The table lists the volume per atom and density of 7 crystals of space group Pm-3n, calculated with PBE in VASP. The column of mean atomic mass derives from composition alone.

```
crystal  mean atomic mass (u)  volume per atom (Å³)  density (g/cm³)
Ca                       40.1                  42.5             1.57
MoSi3                    45.1                  14.0             5.35
Si3Sn                    50.7                  18.8             4.48
HfC3                     53.6                   9.7             9.15
Zr3B                     71.1                  18.3             6.44
PtRu3                   124.6                  14.6            14.17
CuW3                    153.8                  15.2            16.75
```

No crystal in the table exceeds the density of CuW3, which is 16.75 g/cm³. None falls below that of Ca, which is 1.57 g/cm³. Where the density is higher, the mean atomic mass is mostly higher too. Compare MoSi3 and Si3Sn. The density is higher for MoSi3 (5.35 g/cm³) than for Si3Sn (4.48 g/cm³), while the mean atomic mass is lower for MoSi3 (45.1 u) than for Si3Sn (50.7 u). Si3Sn is less dense than MoSi3 even though its atoms are heavier. The reason is the volume per atom: 18.8 Å³ for Si3Sn against 14.0 Å³ for MoSi3. Density equals the mean atomic mass divided by this volume.